## The mean nearest-neighbour distance, work function and density of states near the Fermi level of films with (11-20) faces

We report the calculated mean nearest-neighbour distance, work function and density of states near the Fermi level of 7 films with (11-20) faces. All values come from PBE runs in VASP 6.6.1.

| crystal | crystal structure | film | mean nearest-neighbour distance (Å) | work function (eV) | DOS within 0.2 eV of the Fermi level (states/eV per atom) |
|---|---|---|---|---|---|
| Nb2C(11-20) | CdI2 type | 7.8 Å | 2.12 | 3.4 | 0.6 |
| HfWC(11-20) | – | 8 Å, Hf at the surface | 2.11 | 3.5 | 0.7 |
| FePd(11-20) | WC type | 8.2 Å | 2.54 | 4.4 | 0.9 |
| TiMoCS(11-20) | P-6m2 | 4.8 Å | 2.16 | 4.4 | 0.8 |
| NiPt(11-20) | R-3m | 8.1 Å | 2.55 | 4.9 | 1.7 |
| Be(11-20) | hcp | 10.2 Å | 2.17 | 4.0 | 0.1 |
| FeCo(11-20) | WC type | 5.0 Å | 2.40 | 4.2 | 1.1 |

The largest mean nearest-neighbour distance belongs to NiPt(11-20) (2.55 Å), the smallest to HfWC(11-20) (2.11 Å). In most cases, the mean nearest-neighbour distance is larger where the work function is larger. Compared with FeCo(11-20), TiMoCS(11-20) has a larger work function, 4.4 eV against 4.2 eV, and nevertheless a smaller mean nearest-neighbour distance, 2.16 Å against 2.40 Å.